### Results for crystals that contain iridium: density, formation energy and volume per atom

For 10 crystals that contain iridium, the density, formation energy and volume per atom were calculated with r2SCAN, using the unnamed code, and are collected in the following table. Unlike the other columns, the mean atomic mass follows from the formula and not from the calculations.

| crystal | structure | density (g/cm³) | mean atomic mass (u) | formation energy (eV/atom) | volume per atom (Å³) |
|---|---|---|---|---|---|
| SrIr2PbO6 | Pmn2_1 | 10.42 | 78 | -1.35 | 12.36 |
| Ir2B | antifluorite | 17.62 | 132 | 0.06 | 12.42 |
| Al6NiRh3IrRu | Fmmm | 8.74 | 69 | -1.01 | 13.02 |
| IrRu | WC type | 17.58 | 147 | -0.03 | 13.85 |
| Al4CoIr2 | R-3m | 9.17 | 79 | -0.79 | 14.26 |
| AlIrWMo | Pmmm | 13.97 | 125 | -0.30 | 14.82 |
| Pd7IrSi6Ge2 | Pm | 8.64 | 78 | -0.52 | 15.03 |
| Pt6RhIr | P-6m2 | 20.21 | 183 | 0.10 | 15.05 |
| AuIr | WC type | 20.37 | 195 | 0.45 | 15.87 |
| Au2PtIr | P-6m2 | 20.10 | 195 | 0.27 | 16.13 |

The formation energy ranges from -1.35 eV/atom for SrIr2PbO6 to 0.45 eV/atom for AuIr. A tendency can be seen for the formation energy to be higher where the mean atomic mass is higher. This does not hold for SrIr2PbO6 and Al6NiRh3IrRu. The mean atomic mass of SrIr2PbO6 is higher (78 u against 69 u), but its formation energy is lower, at -1.35 eV/atom against -1.01 eV/atom.